**Calculated degree of spin polarisation near the Fermi level, maximum atomic spin moment, density of states near the Fermi level and formation energy of crystals of space group R-3m**

We calculated the degree of spin polarisation near the Fermi level, maximum atomic spin moment, density of states near the Fermi level and formation energy of 20 crystals of space group R-3m. The calculations used PBEsol and were run in VASP.

| crystal | degree of spin polarisation (%) | max. spin moment of an atom (μB) | DOS within 0.2 eV of the Fermi level (states/eV per atom) | formation energy (eV/atom) |
|---|---|---|---|---|
| LaSm | 70.7 | 5.605 | 4.55 | 0.0138 |
| MnRu3 | 14.7 | 3.076 | 1.84 | 0.4639 |
| Ni6Pt | 78.3 | 0.680 | 1.66 | 0.0468 |
| Fe2Co3Ni3 | 77.3 | 2.615 | 1.42 | 0.0817 |
| Fe2Ni5 | 57.8 | 2.359 | 1.38 | 0.0212 |
| CoNiCu4 | 55.2 | 1.427 | 1.18 | 0.6172 |
| MnFe6Co | 31.6 | 2.328 | 0.97 | 0.0332 |
| In2Fe3 | 48.2 | 2.032 | 0.86 | 0.1065 |
| MnW3 | 37.7 | 1.448 | 0.81 | 0.1133 |
| GdGa | 25.6 | 6.845 | 0.79 | −0.3986 |
| NbCr4C5 | 34.7 | 1.408 | 0.74 | −0.0184 |
| MnPd | 46.0 | 3.650 | 0.74 | 0.0685 |
| Mn2GaCdNi4 | 37.0 | 3.374 | 0.73 | −0.1044 |
| Mn3CoO4 | 6.7 | 4.136 | 0.71 | −1.0833 |
| Al2Fe3Mo3 | 8.1 | 1.948 | 0.70 | −0.0771 |
| Fe6CoPt | 40.5 | 2.729 | 0.66 | −0.0237 |
| Co3GeSnS2 | 10.3 | 0.171 | 0.60 | −0.4142 |
| CrWN2 | 31.7 | 2.561 | 0.54 | −0.3119 |
| Mn2GaCo4Sn | 75.7 | 2.892 | 0.44 | −0.1767 |
| GdYAs2 | 12.9 | 6.790 | 0.12 | −1.5730 |

- The highest density of states near the Fermi level belongs to LaSm, at 4.55 states/eV per atom. The lowest belongs to GdYAs2, at 0.12 states/eV per atom.
- As a tendency, the formation energy is higher in crystals whose density of states near the Fermi level is higher.
- LaSm and MnW3 break the tendency. With 4.55 states/eV per atom, LaSm has a higher density of states near the Fermi level than MnW3, which has 0.81 states/eV per atom. Yet the formation energy of LaSm, 0.0138 eV/atom, is lower than that of MnW3, 0.1133 eV/atom.
- The density of states near the Fermi level of Mn3CoO4 is 0.71 states/eV per atom, close to the 0.70 states/eV per atom of Al2Fe3Mo3. The formation energy, however, is −1.0833 eV/atom for Mn3CoO4 and −0.0771 eV/atom for Al2Fe3Mo3.